### Defect formation energy and maximum shift of a host atom across point defects in crystals that contain chlorine

This section reports the defect formation energy and maximum shift of a host atom of 11 point defects in crystals that contain chlorine. The values were computed at the SevenNet-0+D3(BJ) level using SevenNet.

| crystal | crystal structure | defect | defect formation energy (eV) | max. shift of a host atom (Å) |
|---|---|---|---|---|
| Hf2BrN2Cl | R3m | Hf vacancy (site 2 of 2), cell of 23 atoms | 11.4 | 0.2 |
| LiCl | Immm | Cl vacancy, +1.5% biaxial strain in the (110) plane, cell of 53 atoms | 2.7 | 0.2 |
| Mg3Cl5F | P3m1 | F vacancy, cell of 35 atoms | 4.9 | 0.3 |
| Sr2NCl | R-3m | Sr vacancy, +1% biaxial strain in the (0001) plane, cell of 27 atoms | 3.3 | 0.3 |
| Zn2NCl | P3m1 | Zn vacancy (3-fold site), +2% biaxial strain in the (0001) plane, cell of 35 atoms | 4.2 | 0.4 |
| MgCl2 | CdI2 type | Cl interstitial, +1% biaxial strain in the (0001) plane, cell of 73 atoms | 4.0 | 0.5 |
| Na6ICl5 | Cmmm | Na vacancy (site 1 of 4), cell of 23 atoms | 3.1 | 0.5 |
| Cs2SnCl6 | Fm-3m | H interstitial, cell of 37 atoms | 0.2 | 0.5 |
| BiSCl | Pnma | S vacancy, cell of 23 atoms | 1.7 | 0.6 |
| CaCl2O4 | – | O vacancy, sheet, cell of 27 atoms | 0.5 | 0.7 |
| KClO3 | R3m | Cl vacancy, cell of 44 atoms | 1.7 | 1.2 |

In general, the maximum shift of a host atom falls as the defect formation energy rises, though not in every case. The tendency does not hold for the Zn vacancy in Zn2NCl and the Cl vacancy in LiCl: the Zn vacancy in Zn2NCl has the higher defect formation energy, 4.2 eV against 2.7 eV, but a larger maximum shift of a host atom, 0.4 Å against 0.2 Å. The Cl vacancy in KClO3 and the H interstitial in Cs2SnCl6 likewise do not follow the tendency. With 1.7 eV, the Cl vacancy in KClO3 has a higher defect formation energy than the H interstitial in Cs2SnCl6, which reaches 0.2 eV. The maximum shift of a host atom of the Cl vacancy in KClO3 is nonetheless larger, at 1.2 Å against 0.5 Å. The defect formation energy ranges from 0.2 eV for the H interstitial in Cs2SnCl6 to 11.4 eV for the Hf vacancy in Hf2BrN2Cl. Only neutral defects are considered. The energies assume that atoms are exchanged with the pure elements.